# Calculated formation energies for crystals of four elements

In this section we compare 8 crystals of four elements. With LDA in VASP 6.6.1, we calculate their formation energies, which the table lists. We obtain the mean atomic mass from the formula, not from the calculations.

```
crystal      structure  formation energy (eV/atom)  mean atomic mass (u)
ZrSiGe2Se8        C2/m                       -0.31                    75
Ti4ZnSnN2        P-6m2                       -1.32                    50
SrCaSn2O6         Pmma                       -2.63                    46
SiGe2SnPb8      I4/mmm                        0.18                   162
HfV2WS8           P2/m                       -1.00                    60
Zn3Hg2Te4Se       Imm2                       -0.30                   119
CaZnSeS           P3m1                       -1.23                    54
AlGa2InSb4        Ima2                       -0.10                    96
```

At 0.18 eV/atom, the formation energy of SiGe2SnPb8 is the highest formation energy in the table. The lowest formation energy belongs to SrCaSn2O6, with -2.63 eV/atom. Crystals with a higher formation energy tend to have a higher mean atomic mass as well. AlGa2InSb4 does not follow this trend. Its formation energy is higher than that of Zn3Hg2Te4Se (-0.10 eV/atom against -0.30 eV/atom), but its mean atomic mass is lower (96 u against 119 u).

These calculations cannot tell whether every crystal here can actually be made. Some exist only on paper.